The 8 point defects in crystals that contain tellurium considered here were each calculated with r2SCAN, using VASP 6.6.1, and their maximum atomic spin moment and gap between filled and empty levels are collected in the table.

| crystal | crystal structure | defect | max. spin moment of an atom (μB) | gap between filled and empty levels (eV) |
|---|---|---|---|---|
| KInTe2 | I4/mcm | K-on-In antisite, cell of 32 atoms | 0.176 | 0.00 |
| CuPb2TeO6 | I4/m | N-doped, cell of 50 atoms | 0.672 | 0.00 |
| Mg3Te2Se | I-4m2 | 6.67% Mn | 4.410 | 2.58 |
| Mg2TeSe | Pmn2_1 | As-doped, cell of 32 atoms | 0.297 | 0.39 |
| AlGaTe2 | – | 20% Pb, sheet | 0.109 | 0.44 |
| ZnTe | zinc blende | Nb-doped, cell of 32 atoms | 1.874 | 0.00 |
| Ga2Ag2Te3S | C2 | P-doped, cell of 32 atoms | 0.214 | 0.08 |
| AlCd2AgTe4 | Amm2 | 25% Fe | 3.391 | 0.32 |

No consistent tendency in the gap between filled and empty levels can be read from the maximum atomic spin moment for this set of crystals.